**Crystals of space group P6_3mc, with maximum zone-centre phonon frequency without LO shift, volume per atom, minimum optical phonon frequency and density**

Here are 17 crystals of space group P6_3mc. The maximum zone-centre phonon frequency without LO shift, volume per atom, minimum optical phonon frequency and density in each row come from PET-OMat-S calculations run in UPET 0.3.1.

| crystal | max. phonon at Γ, no LO shift (cm⁻¹) | volume per atom (Å³) | min. optical phonon at Γ (cm⁻¹) | density (g/cm³) |
|---|---|---|---|---|
| Li6MnO4 | 725.6 | 9.74 | -172.09 | 2.49 |
| NbBC2 | 808.0 | 10.62 | -128.15 | 4.99 |
| CdCu2O3 | 480.8 | 13.28 | 20.94 | 5.99 |
| CuS | 314.9 | 17.62 | 22.02 | 4.50 |
| CaAuSb | 190.1 | 25.45 | 40.25 | 7.80 |
| Zn2SeS | 316.4 | 21.89 | 45.88 | 4.59 |
| AlGaInN3 | 744.2 | 12.75 | 58.18 | 5.50 |
| SrYMg4 | 279.5 | 28.22 | 58.61 | 2.68 |
| TaAlMoC | 633.3 | 14.05 | 61.92 | 9.33 |
| CaCuBi | 206.7 | 24.36 | 65.66 | 7.10 |
| TaNbCN | 710.8 | 11.36 | 73.99 | 10.96 |
| NbCrAlC | 626.8 | 13.10 | 85.90 | 5.83 |
| TiCrAlC | 675.9 | 12.46 | 97.84 | 4.63 |
| HfNiGe | 250.4 | 15.73 | 106.92 | 10.90 |
| TaNiGe | 257.8 | 14.61 | 117.66 | 11.83 |
| NbNiGe | 261.4 | 14.73 | 136.91 | 8.43 |
| SiC3 | 1110.7 | 8.21 | 203.38 | 3.24 |

Crystals with a larger volume per atom mostly have a lower maximum zone-centre phonon frequency without LO shift. TaNiGe and Zn2SeS are one counterexample. The volume per atom of Zn2SeS (21.89 Å³) is larger than that of TaNiGe (14.61 Å³), but the maximum zone-centre phonon frequency without LO shift of Zn2SeS (316.4 cm⁻¹) is higher than that of TaNiGe (257.8 cm⁻¹). Compare SrYMg4 with HfNiGe as well. The volume per atom is larger for SrYMg4 (28.22 Å³) than for HfNiGe (15.73 Å³), and still the maximum zone-centre phonon frequency without LO shift of SrYMg4 is higher: 279.5 cm⁻¹ against 250.4 cm⁻¹. The volume per atom ranges from 8.21 Å³ for SiC3 up to 28.22 Å³ for SrYMg4. Averaged over the 6 crystals that contain carbon, the volume per atom is 11.63 Å³. Over the remaining ones it is 18.03 Å³. One thing to read off this table: a negative frequency here is an imaginary frequency written with a minus sign. Where one appears, the structure is not stable in this form.